# Table of formation energy and mean nearest-neighbour distance for crystals of space group P4/mmm

For 13 crystals of space group P4/mmm, the table gives the formation energy and mean nearest-neighbour distance as calculated with PET-OMat-S in UPET 0.3.1.

```
crystal        formation energy (eV/atom)  mean nearest-neighbour distance (Å)
Cs2SnPbBr6                          -1.40                                3.207
La2In8Ir                            -0.45                                3.102
MgHg3Te3Se                          -0.20                                2.998
Cs2CdPbBr2Cl4                       -1.58                                2.971
MnNi5Pd6                            -0.02                                2.622
Mn3Zn4W                              0.17                                2.609
TiAlCu2                             -0.21                                2.593
FeNi5Pt2                            -0.12                                2.572
LaLuN2                              -1.49                                2.523
TiTaAl2Co4                          -0.46                                2.513
Al3Co2Ru                            -0.61                                2.509
Fe3Co                               -0.04                                2.463
Fe2CoSi                             -0.27                                2.451
```

The highest formation energy belongs to Mn3Zn4W (0.17 eV/atom), the lowest formation energy to Cs2CdPbBr2Cl4 (-1.58 eV/atom). For these crystals, the mean nearest-neighbour distance gives no clear indication of the formation energy. With mean nearest-neighbour distance values of 2.998 Å and 2.971 Å, MgHg3Te3Se and Cs2CdPbBr2Cl4 are nearly alike in this respect, yet their formation energy is -0.20 eV/atom and -1.58 eV/atom, respectively.